**Table of static permittivity, elastic constant C33, Debye temperature and refractive index for crystals that contain aluminium**

The table listed the static permittivity, elastic constant C33, Debye temperature and refractive index of 15 crystals that contain aluminium, calculated with PBE in VASP.

\begin{tabular}{lrrrrr}
\hline
crystal & structure & static relative permittivity & C33 (GPa) & elastic Debye temperature (K) & long-wavelength refractive index \\
\hline
Al2O3 & R-3 & 9.82 & 329.3 & 917.97 & 1.8 \\
Al5GaN6 & P31m & 9.04 & 362.8 & 844.97 & 2.2 \\
Al5GaN6 & R3 & 9.04 & 362.9 & 844.78 & 2.2 \\
Sc2AlGaN4 & R3m & 51.03 & 461.4 & 774.82 & 3.0 \\
YAl2N3 & P-3m1 & 38.73 & 475.7 & 735.46 & 2.8 \\
GaAlN2 & P3m1 & 9.67 & 367.4 & 726.96 & 2.3 \\
AlCuO2 & R-3m & 9.57 & 528.2 & 610.29 & 2.3 \\
ScAlGa2N4 & P-42m & 11.24 & 218.9 & 584.95 & 2.5 \\
AlGaIn2O6 & R3 & 14.92 & 230.8 & 526.63 & 2.1 \\
AlIn3O6 & R3 & 13.81 & 229.2 & 485.87 & 2.2 \\
Al3GaS6 & R3 & 18.73 & 169.1 & 481.98 & 2.8 \\
AlGa2P3 & I-4m2 & 12.04 & 124.5 & 455.76 & 3.1 \\
Al2AsP & P3m1 & 11.01 & 154.6 & 441.32 & 3.0 \\
Al3Ga2InP6 & P31m & 11.74 & 161.2 & 432.54 & 3.0 \\
AlPO4 & I-4 & 3.78 & 62.6 & 422.95 & 1.5 \\
\hline
\end{tabular}

The crystals with the higher Debye temperature generally also had the higher elastic constant C33. An exception was Al2O3: its Debye temperature of 917.97 K was higher than the 610.29 K of AlCuO2, yet its elastic constant C33, 329.3 GPa, was lower than that of AlCuO2, 528.2 GPa. The highest elastic constant C33 was calculated for AlCuO2, at 528.2 GPa, and the lowest elastic constant C33 for AlPO4, at 62.6 GPa. For the 4 crystals that contain phosphorus, the mean elastic constant C33 came to 125.7 GPa. The remaining crystals averaged 339.6 GPa.